Data brief on films that contain platinum: work function, surface energy and density of states near the Fermi level

For 11 films that contain platinum, I give the work function, surface energy and density of states near the Fermi level below. These are calculated values, obtained with PBEsol as implemented in the unnamed code.

```
crystal            crystal structure    film  work function (eV)  surface energy (J/m²)  DOS within 0.2 eV of the Fermi level (states/eV per atom)
PtAs(10-10)                NiAs type   6.7 Å                4.93                   0.70                                                        0.6
BaPtSi3(100)                    I4mm   6.6 Å                3.72                   1.02                                                        0.5
Pt4B(0001)                      R-3m  21.0 Å                5.60                   1.49                                                        0.7
Al6NiCuPt2(11-20)               P3m1   8.3 Å                4.80                   1.58                                                        0.4
PtSi(110)                       Pnma   7.6 Å                4.85                   1.69                                                        0.4
Pt3O4(111)                     Pm-3n   4.8 Å                5.43                   1.76                                                        1.3
Pd2Pt7(0001)                   P-31m  20.3 Å                5.80                   1.76                                                        1.9
ThPt2B2C(100)                 I4/mmm   3.8 Å                4.47                   2.05                                                        0.5
Pt3Rh(111)                Cu3Au type   6.7 Å                5.69                   2.05                                                        2.2
Fe3Ni2Pt(100)                   Pmma   5.5 Å                4.94                   2.66                                                        1.0
Ni2PtRu3(100)                   Pmma   7.4 Å                5.20                   2.78                                                        1.7
```

The largest work function in the table belongs to Pd2Pt7(0001), at 5.80 eV, and the smallest to BaPtSi3(100), at 3.72 eV. I see a tendency for a larger work function to go with a higher density of states near the Fermi level. It is not without exceptions. I note an exception in Pt4B(0001) and Ni2PtRu3(100). The work function is 5.60 eV for Pt4B(0001) and 5.20 eV for Ni2PtRu3(100), and the density of states near the Fermi level is 0.7 states/eV per atom and 1.7 states/eV per atom, so the density of states near the Fermi level of Pt4B(0001) is lower.